### The gap between filled and empty levels and maximum atomic spin moment of some point defects in crystals that contain magnesium

The table lists the gap between filled and empty levels and maximum atomic spin moment of 12 point defects in crystals that contain magnesium. All values were calculated with WC in SIESTA. The crystal structures were relaxed with r2SCAN before these calculations.

```
crystal     crystal structure                                               defect  gap between filled and empty levels (eV)  max. spin moment of an atom (μB)
Mg5Te3Se2                R-3m                           Mn-doped, cell of 30 atoms                                     0.458                              4.55
MgTe                 wurtzite                           Ti-doped, cell of 48 atoms                                     0.718                              1.77
MgZnSn4O10               Amm2                                                 5% N                                     0.829                              0.66
Mg2SeS                    R3m  Mg vacancy (next to 1 S and 3 Se), cell of 31 atoms                                     0.233                              0.58
MgSe              zinc blende                           Bi-doped, cell of 54 atoms                                     0.000                              0.53
MgInBr3                  Pnma                                             4.17% Te                                     0.156                              0.43
Mg2ZnHgO4                Amm2                         Zn vacancy, cell of 31 atoms                                     0.071                              0.34
La2MgGeO6                 R-3                           Bi-doped, cell of 70 atoms                                     0.297                              0.20
Mg2SiO4                 P-3m1                           Ga-doped, cell of 42 atoms                                     0.021                              0.18
MgCdSiSnO6                 R3                         Mg vacancy, cell of 69 atoms                                     0.000                              0.11
MgSiO3                    R-3                           In-doped, cell of 40 atoms                                     0.000                              0.10
MgO2                     Pa-3                           Li-doped, cell of 48 atoms                                     0.000                              0.08
```

The maximum atomic spin moment is largest for Mn-doped Mg5Te3Se2, at 4.55 μB. It is smallest for Li-doped MgO2, at 0.08 μB. The maximum atomic spin moment and the gap between filled and empty levels tend to rise together. A crystal with a larger maximum atomic spin moment usually has a larger gap between filled and empty levels too. An exception is Bi-doped MgSe. Its maximum atomic spin moment is larger than that of Bi-doped La2MgGeO6, at 0.53 μB against 0.20 μB. Its gap between filled and empty levels is smaller, though, at 0.000 eV against 0.297 eV. Mn-doped Mg5Te3Se2 and MgZnSn4O10 with 5% N are also an exception. Mn-doped Mg5Te3Se2 has the larger maximum atomic spin moment (4.55 μB against 0.66 μB), but its gap between filled and empty levels is smaller (0.458 eV against 0.829 eV). Of the crystals in the table, 3 contain selenium. On average, their maximum atomic spin moment is 1.89 μB. For the remaining ones it is 0.43 μB.